### Properties of films that contain selenium: mean nearest-neighbour distance and surface energy

The table lists the mean nearest-neighbour distance and surface energy of 6 films that contain selenium, as calculated with MACE-MPA-0 in MACE.

\begin{tabular}{lrrrr}
\hline
crystal & crystal structure & film & mean nearest-neighbour distance (Å) & surface energy (J/m²) \\
\hline
SnSe(110) & rock salt & 12.6 Å & 2.815 & 0.179 \\
GaSe(10-10) & NiAs type & 9.9 Å & 2.724 & 0.230 \\
NaInSe2(11-20) & R-3m & 6.0 Å & 2.715 & 0.406 \\
Pd2TeSe3(100) & P2\_1 & 6.3 Å & 2.530 & 0.208 \\
MgZnSe2(11-20) & P3m1 & 6.2 Å & 2.468 & 0.375 \\
FeSe2(100) & Pnnm & 11.8 Å & 2.302 & 1.156 \\
\hline
\end{tabular}

- At the top of the range in surface energy stands FeSe2(100) with 1.156 J/m². At the bottom stands SnSe(110) with 0.179 J/m².
- Crystals with a larger mean nearest-neighbour distance mostly have a lower surface energy.
- An exception is seen for GaSe(10-10) and Pd2TeSe3(100): GaSe(10-10) has the larger mean nearest-neighbour distance of the two (2.724 Å against 2.530 Å), yet its surface energy is higher (0.230 J/m² against 0.208 J/m²).